**Calculated minimum direct gaps for crystals of three elements**

Using Quantum ESPRESSO 7.5, the minimum direct gaps of the 10 crystals of three elements collected in this table were computed with PBEsol. As for the mean atomic mass, it is fixed by the formula and does not depend on the calculations.

| crystal | structure | minimum direct gap (eV) | mean atomic mass (u) |
|---|---|---|---|
| Be3B2O6 | P4_2/mnm | 7.894 | 13 |
| Li5Cl2F3 | R-3m | 4.570 | 16 |
| KScO2 | I4_1/amd | 2.612 | 29 |
| LiSbF6 | Fm-3m | 4.777 | 30 |
| Sc2SnO5 | Pnma | 3.031 | 36 |
| ScInO3 | Cc | 2.466 | 42 |
| Al2Ga3P5 | R3m | 1.778 | 42 |
| NaAgCl2 | P-3m1 | 1.479 | 50 |
| K2Hf2O5 | Pnna | 4.590 | 57 |
| Ga2AsP | C2/m | 0.627 | 61 |

With 7.894 eV, Be3B2O6 shows the largest minimum direct gap in the table, while the smallest minimum direct gap, 0.627 eV, belongs to Ga2AsP. Moving to entries with a larger minimum direct gap, one usually finds that the mean atomic mass is lower. This does not hold for K2Hf2O5 compared with KScO2. With a larger minimum direct gap, 4.590 eV versus 2.612 eV, K2Hf2O5 nonetheless has a higher mean atomic mass, 57 u versus 29 u.